### Calculated electron affinity, minimum direct gap, surface energy and ionisation energy for films that contain oxygen

Listed here are 9 films that contain oxygen together with their electron affinity, minimum direct gap, surface energy and ionisation energy, each obtained from an r2SCAN calculation in VASP 6.6.1.

| crystal | crystal structure | film | electron affinity (eV) | minimum direct gap (eV) | surface energy (J/m²) | ionisation energy (eV) |
|---|---|---|---|---|---|---|
| Mg4ZnO5(100) | C2/m | 4.3 Å | 3.67 | 0.846 | 3.3 | 4.46 |
| SiO2(110) | C222_1 | 13.2 Å | 4.23 | 2.347 | 2.0 | 6.58 |
| HfSnO4(110) | I4_1md | 7.2 Å | 5.14 | 2.921 | 1.5 | 8.06 |
| BSbO4(110) | I4_1/amd | 6.7 Å | 6.43 | 2.023 | 1.4 | 8.46 |
| BaMgC2O6(11-20) | R-3m | 5.0 Å | 2.12 | 4.689 | 0.9 | 6.80 |
| LaLuO3(100) | P2_1/m | 11.9 Å | 1.69 | 3.781 | 0.8 | 5.44 |
| RbSrCO3F(11-20) | P-6m2 | 13.2 Å | 1.26 | 4.297 | 0.5 | 5.56 |
| BaGeO3(001) | P2_12_12_1 | 6.4 Å | 1.22 | 4.285 | 0.4 | 5.45 |
| RbO(100) | Immm | 4.2 Å | 0.54 | 1.434 | 0.4 | 1.98 |

The largest electron affinity in the set belongs to BSbO4(110) (6.43 eV), and the smallest belongs to RbO(100) (0.54 eV). On the whole, the surface energy follows the electron affinity. Where the electron affinity is larger, the surface energy is usually higher too. Compare BSbO4(110) with Mg4ZnO5(100). The former has the larger electron affinity, 6.43 eV against 3.67 eV, but its surface energy is lower, 1.4 J/m² against 3.3 J/m².